Using GPAW 26.7.0 at the PBEsol level, we obtain the band gaps of 9 crystals that contain caesium, listed in the table. A relaxation with PBE precedes these calculations and fixes the structures. We compute the mean atomic mass from the formula rather than from the simulations. As a rule, PBEsol gives band gaps below the measured ones.

| crystal | structure | band gap (eV) | mean atomic mass (u) |
|---|---|---|---|
| Cs4HfSnI12 | R-3m | 0.566 | 130.65 |
| Cs2AlCuI6 | P4/mmm | 0.000 | 111.77 |
| Cs2SnPbBr6 | P4/mmm | 0.985 | 107.12 |
| Cs5NaSe3 | P-62m | 1.142 | 102.72 |
| Cs2BaTiS4 | P-3m1 | 0.000 | 72.41 |
| Cs2NaLaCl6 | Fm-3m | 4.755 | 64.04 |
| CsGeCl3 | R3m | 1.956 | 62.38 |
| Cs2NaInCl6 | Fm-3m | 2.855 | 61.63 |
| CsNbO3 | R3m | 3.209 | 54.76 |

Crystals with a larger band gap mostly have a lower mean atomic mass. A case that does not fit is the comparison of Cs2SnPbBr6 (band gap 0.985 eV, mean atomic mass 107.12 u) with Cs2BaTiS4 (band gap 0.000 eV, mean atomic mass 72.41 u), where the larger band gap is accompanied by a higher mean atomic mass. The mean band gap is 3.189 eV among the 3 crystals that contain chlorine and 0.984 eV among the others.